A look at crystals of space group R-3m through their Fermi velocity, density of states near the Fermi level and volume per atom

For 12 crystals of space group R-3m, we calculated the Fermi velocity, density of states near the Fermi level and volume per atom with PBEsol, using GPAW 26.7.0. The results are collected in the table that follows. The mean atomic mass was not computed in the calculations but derived from the formula.

\begin{tabular}{lrrrr}
\hline
crystal & mean Fermi velocity (×10⁵ m/s) & DOS within 0.2 eV of the Fermi level (states/eV per atom) & mean atomic mass (u) & volume per atom (Å³) \\
\hline
InSn & 13.258 & 0.5 & 117 & 25.9 \\
Ag2Sn & 11.164 & 0.3 & 111 & 19.4 \\
Ag2Sb & 11.071 & 0.3 & 112 & 19.9 \\
ScNbC2 & 5.363 & 0.2 & 40 & 11.4 \\
SrCd & 5.309 & 0.8 & 100 & 37.0 \\
LaCu2Si & 4.748 & 0.6 & 74 & 18.1 \\
Ti2SiC & 4.097 & 0.5 & 34 & 12.8 \\
ZrTiGe2 & 4.008 & 0.3 & 71 & 18.3 \\
HfTiGe2 & 3.978 & 0.3 & 93 & 18.1 \\
TiWSi2 & 3.944 & 0.6 & 72 & 15.7 \\
NaTiO2 & 3.221 & 0.5 & 26 & 10.4 \\
BaZrN2 & 2.987 & 0.2 & 64 & 15.6 \\
\hline
\end{tabular}

The Fermi velocity and the mean atomic mass are broadly linked, in that crystals with a higher Fermi velocity mostly show a higher mean atomic mass. One exception is ScNbC2. Its Fermi velocity of 5.363 ×10⁵ m/s is higher than the 3.978 ×10⁵ m/s of HfTiGe2, but its mean atomic mass, at 40 u, is lower than that of HfTiGe2, at 93 u. Likewise, when Ti2SiC is compared with TiWSi2, the Fermi velocity is higher for Ti2SiC (4.097 ×10⁵ m/s, against 3.944 ×10⁵ m/s for TiWSi2), but the mean atomic mass of Ti2SiC is lower than that of TiWSi2, with 34 u against 72 u. The crystals ScNbC2 and SrCd have nearly the same Fermi velocity, 5.363 ×10⁵ m/s and 5.309 ×10⁵ m/s, yet their mean atomic mass differs clearly: 40 u against 100 u.